Survey of density of states near the Fermi level, maximum atomic spin moment and degree of spin polarisation near the Fermi level across crystals of space group P-6m2

We consider 8 crystals of space group P-6m2. Their density of states near the Fermi level, maximum atomic spin moment and degree of spin polarisation near the Fermi level were computed in FLEUR at the PBE level and are listed below. Each structure had first been relaxed with a different method, PBEsol. Unlike the other columns, the mean atomic mass requires no calculation. The formula determines it.

| crystal | DOS within 0.2 eV of the Fermi level (states/eV per atom) | max. spin moment of an atom (μB) | degree of spin polarisation (%) | mean atomic mass (u) |
|---|---|---|---|---|
| CoNi4Cu5 | 0.885 | 1.666 | 23.5 | 61.1 |
| Co3Rh | 1.036 | 1.791 | 30.4 | 69.9 |
| FeCo2Pd | 1.086 | 2.482 | 67.8 | 70.0 |
| DyFeNi4 | 1.613 | 4.722 | 71.2 | 75.5 |
| Fe2CoPt | 1.145 | 2.672 | 63.7 | 91.4 |
| Mn3Fe3Pb2 | 0.761 | 1.985 | 22.7 | 93.3 |
| CoW6Mo | 1.240 | 0.656 | 16.8 | 157.2 |
| DyFePt4 | 3.168 | 4.664 | 76.9 | 166.4 |

The maximum atomic spin moment reaches its maximum for DyFeNi4 and its minimum for CoW6Mo. The two values are 4.722 μB and 0.656 μB. Crystals with a higher degree of spin polarisation near the Fermi level tend to have a larger maximum atomic spin moment as well. The rule is not strict. CoNi4Cu5 is an exception. Its degree of spin polarisation near the Fermi level is higher than that of Mn3Fe3Pb2 (23.5 % against 22.7 %). Yet its maximum atomic spin moment, 1.666 μB, is smaller than that of Mn3Fe3Pb2, 1.985 μB. The 5 crystals that contain cobalt have a mean maximum atomic spin moment of 1.853 μB. For the others, the mean is 3.790 μB.